## Calculated minimum direct gaps of crystals that contain barium

For 12 crystals that contain barium, we report the minimum direct gaps as obtained from calculations with revPBE, run in GPAW 26.7.0. The crystal structures used here had already been relaxed with r2SCAN before these calculations were run. The mean atomic mass in the table is not a result of the calculations but follows directly from the chemical formula.

| crystal | structure | mean atomic mass (u) | minimum direct gap (eV) |
|---|---|---|---|
| BaCaHf2O6 | Pmm2 | 63 | 3.946 |
| BaHf2PbO6 | Pmm2 | 80 | 3.797 |
| BaSrHf2O6 | Fm-3m | 68 | 3.752 |
| Ba3Zr2HfO9 | Cmmm | 61 | 3.538 |
| Ba2YTaO6 | Fm-3m | 64 | 3.503 |
| BaHf2SnO6 | Pmm2 | 71 | 3.287 |
| Ba3HfSn2O9 | Cmmm | 65 | 2.518 |
| BaSiF6 | P2/m | 35 | 2.394 |
| Ba3HfTi2O9 | Amm2 | 55 | 2.340 |
| BaSrTi2O6 | Fm-3m | 42 | 1.867 |
| BaTiF6 | P2/m | 37 | 1.276 |
| Ba2ScNbO6 | P4/mmm | 51 | 0.766 |

The minimum direct gap ranges from 0.766 eV for Ba2ScNbO6 up to 3.946 eV for BaCaHf2O6. In general, the mean atomic mass follows the minimum direct gap: where the minimum direct gap is larger, the mean atomic mass is usually higher too. One departure from this trend is BaCaHf2O6: its minimum direct gap of 3.946 eV is larger than that of BaHf2SnO6 (3.287 eV), yet its mean atomic mass, 63 u, is lower than the 71 u of BaHf2SnO6. Taken together, the 7 crystals in the table that contain hafnium reach a mean minimum direct gap of 3.311 eV, while the others average 1.961 eV.

It should be kept in mind that calculations like these cannot tell whether all of the crystals can be made, and some of them have so far existed only on paper.